The volume per atom and density of crystals of space group Pm-3m

For this report I calculated the volume per atom and density of 7 crystals of space group Pm-3m, using BLYP+D3(BJ) in VASP 6.6.1, and the results are gathered in the table below. It should be said that the mean atomic mass is taken from the formula and is not an output of the calculations.

| crystal | volume per atom (Å³) | mean atomic mass (u) | density (g/cm³) |
|---|---|---|---|
| Mn3SnH | 11.2 | 56.91 | 8.44 |
| Ba | 57.0 | 137.33 | 4.00 |
| As | 20.2 | 74.92 | 6.17 |
| LaRh3C | 15.2 | 91.93 | 10.06 |
| Sr3SnO | 26.4 | 79.51 | 5.00 |
| Mn3SnN | 11.5 | 59.51 | 8.62 |
| Sb | 29.2 | 121.76 | 6.93 |

In most cases a higher mean atomic mass goes with a larger volume per atom. One exception concerns LaRh3C and As. The mean atomic mass is higher for LaRh3C (91.93 u) than for As (74.92 u), while the volume per atom of LaRh3C, at 15.2 Å³, is smaller than that of As, at 20.2 Å³. The volume per atom ranges from 11.2 Å³ for Mn3SnH up to 57.0 Å³ for Ba.